Calculations with r2SCAN+D4 in VASP 6.6.1 supplied the Debye temperature, minimum direct gap and elastic constant C11 of the 7 crystals of three elements shown in the table.

```
crystal	structure	elastic Debye temperature (K)	minimum direct gap (eV)	C11 (GPa)
InB3N4	P-43m	884.2	3.876	471
GaAlAs2	P3m1	369.4	1.252	143
GaAlSb2	P3m1	279.2	0.538	104
MgHgSe2	P3m1	177.6	0.691	73
Mg4Te3Se	P3m1	206.8	2.656	61
MgHgTe2	P3m1	154.4	0.642	59
K4SeS	R-3m	212.9	2.653	31
```

The Debye temperature is highest for InB3N4, with 884.2 K, and lowest for MgHgTe2, with 154.4 K. On the whole, the elastic constant C11 increases with the Debye temperature, though the trend admits exceptions. Take K4SeS and MgHgSe2. The Debye temperature of K4SeS is higher, 212.9 K against 177.6 K, but its elastic constant C11, 31 GPa, is lower than that of MgHgSe2, 73 GPa. Averaged over the 3 crystals that contain magnesium, the Debye temperature is 179.6 K, compared with 436.4 K for the remaining entries.